## Work function, density of states near the Fermi level and mean nearest-neighbour distance computed for films with (100) faces

Listed below are work function, density of states near the Fermi level and mean nearest-neighbour distance for 8 films with (100) faces. None of the values is measured, since all come from PBEsol calculations in VASP 6.6.1.

<table>
<tr><th>crystal</th><th>crystal structure</th><th>film</th><th>work function (eV)</th><th>DOS within 0.2 eV of the Fermi level (states/eV per atom)</th><th>mean nearest-neighbour distance (Å)</th></tr>
<tr><td>Ce2AlFe2Si(100)</td><td>–</td><td>8 Å, Al at the surface</td><td>3.55</td><td>1.331</td><td>2.426</td></tr>
<tr><td>TaNb(100)</td><td>P2_1/m</td><td>11.2 Å</td><td>4.02</td><td>1.276</td><td>2.720</td></tr>
<tr><td>CoPd(100)</td><td>Pmmn</td><td>5.3 Å</td><td>4.66</td><td>1.038</td><td>2.414</td></tr>
<tr><td>Ru2SeO3(100)</td><td>–</td><td>9 Å, Se at the surface</td><td>5.05</td><td>0.613</td><td>1.998</td></tr>
<tr><td>NiSi(100)</td><td>–</td><td>10 Å, Si at the surface</td><td>4.87</td><td>0.427</td><td>2.264</td></tr>
<tr><td>CdAg3(100)</td><td>Pnnm</td><td>5.0 Å</td><td>4.37</td><td>0.385</td><td>2.838</td></tr>
<tr><td>TiVO4(100)</td><td>Cmmm</td><td>9.7 Å</td><td>5.93</td><td>0.347</td><td>1.853</td></tr>
<tr><td>Zn3Cu3Si2(100)</td><td>–</td><td>7 Å, Zn at the surface</td><td>4.60</td><td>0.256</td><td>2.490</td></tr>
</table>

The work function ranges from 3.55 eV for Ce2AlFe2Si(100) to 5.93 eV for TiVO4(100). Where the mean nearest-neighbour distance is larger, the work function is usually smaller. CdAg3(100) runs against this tendency when compared with Ce2AlFe2Si(100). Its mean nearest-neighbour distance is larger, with 2.838 Å as opposed to 2.426 Å. Its work function, however, is larger, with 4.37 eV as opposed to 3.55 eV. The mean nearest-neighbour distance is almost identical for Ce2AlFe2Si(100) (2.426 Å) and CoPd(100) (2.414 Å). The work function, by contrast, is 3.55 eV for Ce2AlFe2Si(100) and 4.66 eV for CoPd(100).